Using VASP 6.6.1 with revTPSS, the effective electron mass, mean nearest-neighbour distance, density and minimum direct gap were calculated for 15 crystals that contain aluminium, and the table below presents them side by side.

| crystal | structure | electron mass (mₑ) | mean nearest-neighbour distance (Å) | density (g/cm³) | minimum direct gap (eV) |
|---|---|---|---|---|---|
| GaAlN2 | P3m1 | 0.223 | 1.915 | 4.697 | 2.574 |
| LaLuAl2O6 | P-3m1 | 0.377 | 1.935 | 6.310 | 3.751 |
| LaAl2BiO6 | P-3m1 | 0.437 | 1.968 | 6.210 | 2.530 |
| BaHfAl2O6 | P4/mmm | 0.521 | 1.997 | 7.408 | 2.551 |
| BaHfAl2O6 | I-42m | 1.653 | 2.019 | 7.212 | 3.382 |
| BaZrAl2O6 | I-42m | 1.912 | 2.023 | 5.833 | 2.984 |
| LaAl2BiO6 | I-42m | 0.283 | 2.025 | 7.622 | 2.613 |
| BaAl2SnO6 | I-42m | 0.231 | 2.027 | 6.139 | 0.749 |
| AlN | NiAs type | 0.432 | 2.043 | 3.996 | 5.060 |
| Al2AsP | R3m | 0.310 | 2.396 | 3.052 | 2.240 |
| GaAlAs2 | R3m | 0.075 | 2.457 | 4.472 | 1.157 |
| AlIn4P5 | I-4m2 | 0.092 | 2.508 | 4.305 | 1.069 |
| Al3Sb2As | P3m1 | 0.121 | 2.568 | 4.054 | 0.623 |
| GaAlSb2 | R3m | 0.046 | 2.659 | 4.851 | 0.591 |
| InAlSb2 | P-4m2 | 0.052 | 2.723 | 4.982 | 0.709 |

The table suggests that the mean nearest-neighbour distance runs against the minimum direct gap, so that a larger minimum direct gap generally goes along with a smaller mean nearest-neighbour distance. A counterexample is provided by AlN, whose minimum direct gap of 5.060 eV is larger than the 2.530 eV of LaAl2BiO6 (P-3m1), while its mean nearest-neighbour distance (2.043 Å) is nevertheless larger than the 1.968 Å of LaAl2BiO6 (P-3m1). The two ends of the table in mean nearest-neighbour distance are InAlSb2, with 2.723 Å, and GaAlN2, with 1.915 Å, the former having the largest mean nearest-neighbour distance and the latter the smallest mean nearest-neighbour distance.